For 21 crystals that contain phosphorus, we collect here the density and volume per atom as calculated with PET-MAD-S 1.6 using UPET. Note on the columns: the mean atomic mass is derived from the formula, not from the calculations.

```
crystal            mean atomic mass (u)  density (g/cm³)  volume per atom (Å³)
SnPbP2 (P-6m2)                     97.0             5.86                  27.5
In8SbAs6P (Cm)                     95.1             5.48                  28.8
Sn2P (I4_1/amd)                    89.5             6.32                  23.5
In3SbP2 (Imm2)                     88.0             5.14                  28.5
Ba4P2ClF (C2/m)                    83.2             4.21                  32.9
LuScP2 (P4/mmm)                    70.5             5.87                  19.9
Ag10P2S8ICl3 (Cm)                  67.9             5.10                  22.1
NaScAg2AsP (P321)                  64.9             5.68                  19.0
AlGa5As4P2 (Pmm2)                  61.4             4.65                  22.0
Nb2P2SeS (Imm2)                    59.8             5.89                  16.9
Al4Ga3As6P (Cm)                    57.0             4.20                  22.5
YNi2P2 (I4/mmm)                    53.6             6.38                  14.0
Zn3As2P4 (P-43m)                   52.2             4.36                  19.9
Al5SbAs3P (R3m)                    51.2             3.60                  23.6
Al3In3PN5 (P3m1)                   43.9             5.08                  14.3
AlGaInBP4 (Pm)                     43.3             3.76                  19.1
AlIn2PN4 (Pm)                      43.0             5.14                  13.9
Al8SbAs3P4 (R3m)                   42.9             3.17                  22.5
AlGa3P2N2 (Cmm2)                   40.8             4.43                  15.3
ZnSiP2 (I-42d)                     38.9             3.41                  18.9
MgSiP2 (R-3m)                      28.6             2.86                  16.6
```

Among these crystals, Ba4P2ClF has the largest volume per atom at 32.9 Å³, while AlIn2PN4 has the smallest at 13.9 Å³. The volume per atom and the mean atomic mass tend to rise together, with a larger volume per atom generally accompanied by a higher mean atomic mass. Not every crystal follows this pattern. Compare Al8SbAs3P4 and Nb2P2SeS, whose volume per atom values are 22.5 Å³ and 16.9 Å³, respectively. Although the volume per atom of Al8SbAs3P4 is larger, its mean atomic mass (42.9 u) is lower than that of Nb2P2SeS (59.8 u). The mean volume per atom is 14.5 Å³ among the 3 crystals that contain nitrogen and 22.1 Å³ among the rest. A close match in volume per atom does not guarantee a similar mean atomic mass. For Nb2P2SeS and MgSiP2, the volume per atom is 16.9 Å³ and 16.6 Å³, while the mean atomic mass is 59.8 u and 28.6 u.